### Calculated values for crystals of space group Pm-3m, volume per atom and transverse speed of sound

For 10 crystals of space group Pm-3m we calculated the volume per atom and transverse speed of sound with r2SCAN, using the unnamed code. The results are collected in the table below. The mean atomic mass follows from the formula, so it does not depend on the method used.

```
crystal,volume per atom (Å³),mean atomic mass (u),transverse speed of sound (km/s)
VO,9.8,33.5,5.446
Y4Bi3Sb,31.1,138.0,2.254
Hf4CN3,11.8,96.0,3.671
La4Bi3Sb,36.5,163.0,2.015
TaO,12.4,98.5,3.687
NbO,12.5,54.5,4.692
Ce3ZrO8,12.8,53.3,3.473
Ca3GeN,22.0,41.4,3.600
Yb4SeS3,22.3,108.4,2.536
Pb4Se3S,28.8,137.2,1.930
```

Sorting by volume per atom and by transverse speed of sound gives broadly opposite orders, since crystals with a larger volume per atom tend to have a lower transverse speed of sound. A counterexample: NbO (volume per atom 12.5 Å³, transverse speed of sound 4.692 km/s) and Hf4CN3 (volume per atom 11.8 Å³, transverse speed of sound 3.671 km/s). The volume per atom of NbO is larger, yet its transverse speed of sound is higher. Splitting the table by whether the crystals contain oxygen gives a mean transverse speed of sound of 4.324 km/s for those 4 crystals and 2.668 km/s for the rest.